**Films that contain tungsten compared by density of states near the Fermi level and surface energy**

The table lists the density of states near the Fermi level and surface energy of 11 films that contain tungsten, calculated with r2SCAN in VASP.

| crystal | crystal structure | film | DOS within 0.2 eV of the Fermi level (states/eV per atom) | surface energy (J/m²) |
|---|---|---|---|---|
| WB2(10-10) | P6_3/mmc | 10.1 Å | 0.21 | 3.295 |
| TiWO4(100) | I-4m2 | 3.9 Å | 0.36 | 0.925 |
| ScWO4(010) | Cmmm | 13.9 Å | 0.42 | 0.776 |
| NbWSi2Ge2(100) | C2/m | 16.3 Å | 0.42 | 1.731 |
| NbWCN(11-20) | P3m1 | 8.7 Å | 0.49 | 3.471 |
| VWSi4(010) | Cmmm | 11.7 Å | 0.54 | 2.442 |
| HfWC(11-20) | P3m1 | 7.7 Å | 0.63 | 3.168 |
| NbWO4(100) | Cmmm | 7.0 Å | 0.70 | 1.519 |
| VW3(010) | Cmmm | 8.9 Å | 0.77 | 3.403 |
| NbW(010) | Cmme | 9.1 Å | 0.79 | 2.837 |
| Ta4W(100) | I4/m | 10.9 Å | 0.97 | 3.086 |

Of all entries, Ta4W(100) has the highest density of states near the Fermi level, at 0.97 states/eV per atom, and WB2(10-10) the lowest, at 0.21 states/eV per atom. For these crystals, knowing the surface energy says little about the density of states near the Fermi level.